### Band gaps of crystals that contain oxygen

For 9 crystals that contain oxygen, the table gives the band gaps. These are calculated values, obtained with PBEsol+U in SIESTA. We did not relax the structures with the same method: that step had already been done with PBEsol. We include the mean atomic mass for reference. It comes from the chemical formula, not from the calculations.

```
crystal	band gap (eV)	mean atomic mass (u)
Zr3HfO8 (C222)	3.9	48
Hf3SnO8 (Amm2)	2.9	65
Ba2HfTiO6 (Fm-3m)	2.6	60
Li2MnO2 (P-3m1)	2.6	20
NaMnO2 (P-1)	2.3	27
HfSnPb2O6 (Pmm2)	2.2	81
SrZrTiPbO6 (P4mm)	2.2	53
Sr3Sn2O7 (I4/mmm)	2.0	51
Fe3PO7 (R3m)	1.6	28
```

We find no clear connection between the band gap and the mean atomic mass of these crystals. The band gap ranges from 1.6 eV for Fe3PO7 up to 3.9 eV for Zr3HfO8. Averaged over the 4 crystals that contain hafnium, the band gap is 2.9 eV, compared with 2.1 eV for the remaining crystals.